### Computed basal-plane product of resistivity and mean free path, c-axis Drude plasma energy and minimum optical phonon frequency across crystals that contain lanthanum

The table lists the basal-plane product of resistivity and mean free path, c-axis Drude plasma energy and minimum optical phonon frequency of 6 crystals that contain lanthanum, calculated with PBEsol in the unnamed code.

```json
[
  {"crystal": "LaCdGe", "structure": "P6_3mc", "basal-plane product of resistivity and mean free path (×10⁻¹⁶ Ω m²)": 15.9, "c-axis Drude plasma energy (eV)": 3.19, "min. optical phonon at Γ (cm⁻¹)": 18.89},
  {"crystal": "La2CuAu", "structure": "P4/mmm", "basal-plane product of resistivity and mean free path (×10⁻¹⁶ Ω m²)": 9.3, "c-axis Drude plasma energy (eV)": 4.61, "min. optical phonon at Γ (cm⁻¹)": 63.53},
  {"crystal": "LaGa3Rh", "structure": "I4mm", "basal-plane product of resistivity and mean free path (×10⁻¹⁶ Ω m²)": 9.5, "c-axis Drude plasma energy (eV)": 3.94, "min. optical phonon at Γ (cm⁻¹)": 68.12},
  {"crystal": "LaAl2As2", "structure": "P-3m1", "basal-plane product of resistivity and mean free path (×10⁻¹⁶ Ω m²)": 10.0, "c-axis Drude plasma energy (eV)": 4.25, "min. optical phonon at Γ (cm⁻¹)": 101.88},
  {"crystal": "LaHfN2", "structure": "R-3m", "basal-plane product of resistivity and mean free path (×10⁻¹⁶ Ω m²)": 12.6, "c-axis Drude plasma energy (eV)": 4.88, "min. optical phonon at Γ (cm⁻¹)": 104.22},
  {"crystal": "LaC2", "structure": "I4/mmm", "basal-plane product of resistivity and mean free path (×10⁻¹⁶ Ω m²)": 14.1, "c-axis Drude plasma energy (eV)": 6.55, "min. optical phonon at Γ (cm⁻¹)": 288.13}
]
```

At 288.13 cm⁻¹, the minimum optical phonon frequency of LaC2 is the highest in the set, and at 18.89 cm⁻¹, that of LaCdGe is the lowest. In most pairs, the crystal with the higher c-axis Drude plasma energy also has the higher minimum optical phonon frequency. The tendency fails for La2CuAu and LaGa3Rh. Although La2CuAu has the higher c-axis Drude plasma energy, 4.61 eV against 3.94 eV, its minimum optical phonon frequency of 63.53 cm⁻¹ is lower than the 68.12 cm⁻¹ of LaGa3Rh.